Crystals of three elements: density of states near the Fermi level and volume per atom

What follows are the calculated density of states near the Fermi level and volume per atom of 17 crystals of three elements. The method was PBEsol, and the program was SIESTA 5.4.2.

\begin{tabular}{lrrr}
\hline
crystal & structure & DOS within 0.2 eV of the Fermi level (states/eV per atom) & volume per atom (Å³) \\
\hline
Lu2MgIn & Heusler & 0.65 & 23.9 \\
AlBSb2 & P3m1 & 0.08 & 23.6 \\
Nb2PbC & P6\_3/mmc & 0.43 & 16.3 \\
Ca3AuN & Pm-3m & 0.50 & 21.7 \\
PtSO & Cmmm & 0.63 & 14.3 \\
Hg5Te3S2 & I4/mmm & 0.43 & 24.7 \\
CsZn2Al2 & I4/mmm & 0.63 & 23.8 \\
TiGaSb & Fdd2 & 0.39 & 18.3 \\
NiPtGe2 & P2\_1/m & 0.35 & 14.9 \\
Co2RhRu & Cmmm & 1.37 & 11.9 \\
LiCdAg2 & Heusler & 0.30 & 16.8 \\
TiTaAl2 & P4/mmm & 0.68 & 16.1 \\
Ag2PdSn & Pm & 0.36 & 17.4 \\
BaMgGa3 & I-4m2 & 0.35 & 23.2 \\
GaAg6Bi & Pmm2 & 0.29 & 18.8 \\
Re3SnC & Pm-3m & 1.01 & 14.1 \\
HfMoN2 & Pmmn & 0.16 & 10.5 \\
\hline
\end{tabular}

In this table, the volume per atom and the density of states near the Fermi level show no clear relation. Take AlBSb2 and CsZn2Al2. Their volume per atom is almost equal, at 23.6 Å³ and 23.8 Å³. Yet the density of states near the Fermi level is 0.08 states/eV per atom for one and 0.63 states/eV per atom for the other. Co2RhRu has the highest density of states near the Fermi level in the table. The lowest belongs to AlBSb2.